We look at 8 films with (110) faces. Their surface energy, mean nearest-neighbour distance and work function were calculated with PBE. The code was SIESTA.

```
crystal    crystal structure    film  surface energy (J/m²)  mean nearest-neighbour distance (Å)  work function (eV)
NiCu(110)             P4/mmm  10.5 Å                    2.2                                 2.47                4.65
WP(110)               I4_1md   5.7 Å                    2.0                                 2.40                4.46
AlFe(110)          CsCl type   8.0 Å                    1.9                                 2.51                4.33
InTe(110)          rock salt  20.0 Å                    0.3                                 3.10                4.30
Cu(110)                  fcc   3.8 Å                    1.9                                 2.49                4.30
Ta(110)                  bcc  16.3 Å                    2.6                                 2.83                4.28
MgRh(110)          CsCl type   6.6 Å                    1.7                                 2.67                4.02
Al(110)                  fcc   5.6 Å                    1.0                                 2.81                3.88
```

Mean nearest-neighbour distance and work function tend to move in opposite directions. Where the mean nearest-neighbour distance is larger, the work function is usually smaller. The tendency does not hold for InTe(110) and MgRh(110). The mean nearest-neighbour distance is 3.10 Å for InTe(110) and 2.67 Å for MgRh(110). The work function is 4.30 eV for InTe(110) and 4.02 eV for MgRh(110), so larger for InTe(110). NiCu(110) has the largest work function, at 4.65 eV. Al(110) has the smallest, at 3.88 eV.